Density, basal-plane Drude plasma energy and basal-plane product of resistivity and mean free path for a set of crystals of space group I4/mmm

Each row gives density, basal-plane Drude plasma energy and basal-plane product of resistivity and mean free path for one of 8 crystals of space group I4/mmm. The values come from PBEsol calculations in Quantum ESPRESSO 7.5.

```json
[
  {"crystal": "TiIn2", "density (g/cm³)": 7.47, "basal-plane Drude plasma energy (eV)": 3.548, "basal-plane product of resistivity and mean free path (×10⁻¹⁶ Ω m²)": 21.4},
  {"crystal": "TiAl3", "density (g/cm³)": 3.44, "basal-plane Drude plasma energy (eV)": 4.389, "basal-plane product of resistivity and mean free path (×10⁻¹⁶ Ω m²)": 14.1},
  {"crystal": "Ti2Pd", "density (g/cm³)": 7.19, "basal-plane Drude plasma energy (eV)": 4.766, "basal-plane product of resistivity and mean free path (×10⁻¹⁶ Ω m²)": 10.2},
  {"crystal": "NbSi2", "density (g/cm³)": 5.71, "basal-plane Drude plasma energy (eV)": 5.631, "basal-plane product of resistivity and mean free path (×10⁻¹⁶ Ω m²)": 11.9},
  {"crystal": "CoCu2", "density (g/cm³)": 9.36, "basal-plane Drude plasma energy (eV)": 6.677, "basal-plane product of resistivity and mean free path (×10⁻¹⁶ Ω m²)": 6.7},
  {"crystal": "Pt2Sn", "density (g/cm³)": 14.85, "basal-plane Drude plasma energy (eV)": 6.976, "basal-plane product of resistivity and mean free path (×10⁻¹⁶ Ω m²)": 10.8},
  {"crystal": "CuPt2", "density (g/cm³)": 18.19, "basal-plane Drude plasma energy (eV)": 7.185, "basal-plane product of resistivity and mean free path (×10⁻¹⁶ Ω m²)": 4.8},
  {"crystal": "W2Mo", "density (g/cm³)": 16.50, "basal-plane Drude plasma energy (eV)": 7.917, "basal-plane product of resistivity and mean free path (×10⁻¹⁶ Ω m²)": 7.4}
]
```

The density ranges from 3.44 g/cm³ for TiAl3 to 18.19 g/cm³ for CuPt2. Where the basal-plane Drude plasma energy is higher, the density is mostly higher too.

Compare NbSi2 with TiIn2. The basal-plane Drude plasma energy is 5.631 eV for NbSi2 and 3.548 eV for TiIn2. The density is 5.71 g/cm³ for NbSi2 and 7.47 g/cm³ for TiIn2, so NbSi2 has the lower density despite its higher basal-plane Drude plasma energy. The mean density is 6.03 g/cm³ for crystals that contain titanium, of which there are 3. For the rest it is 12.92 g/cm³.